# Computed Debye temperature and lattice parameter a of selected crystals with the antifluorite structure

Calculations were carried out with Quantum ESPRESSO at the PBEsol level for 19 crystals with the antifluorite structure. The Debye temperature and lattice parameter a obtained are listed below.

```
crystal  elastic Debye temperature (K)   a (Å)
Be2B                            1239.7  4.5535
Li2O                             960.7  4.5822
Cu2C                             481.2  4.9112
Zn2C                             513.4  5.1280
Be2Ge                            514.1  5.3288
Rh2P                             442.9  5.4851
Li2S                             593.0  5.6552
Ti2Ni                            190.6  5.7704
Al2Ru                            377.0  5.8113
Al2Pd                            344.8  5.8862
Ag2S                             151.7  6.0911
K2O                              292.1  6.3133
In2Pd                            215.0  6.3469
Na2S                             362.9  6.5066
In2Au                            171.6  6.5332
Mg2Sn                            315.7  6.7311
In2Ge                             91.6  6.7501
Sr2Si                            241.4  7.5392
Rb2Te                            118.5  8.4309
```

The lattice parameter a ranges from 4.5535 Å for Be2B to 8.4309 Å for Rb2Te. A tendency is observed for the lattice parameter a to be smaller where the Debye temperature is higher. Not every pair fits. For Na2S the Debye temperature is 362.9 K and the lattice parameter a is 6.5066 Å. For Ti2Ni they are 190.6 K and 5.7704 Å. The lattice parameter a of Na2S is larger, although its Debye temperature is higher. An exception is likewise recorded for Mg2Sn relative to Ag2S. The higher Debye temperature belongs to Mg2Sn, at 315.7 K against 151.7 K, yet a lattice parameter a of 6.7311 Å is obtained for Mg2Sn, which is larger than the 6.0911 Å of Ag2S.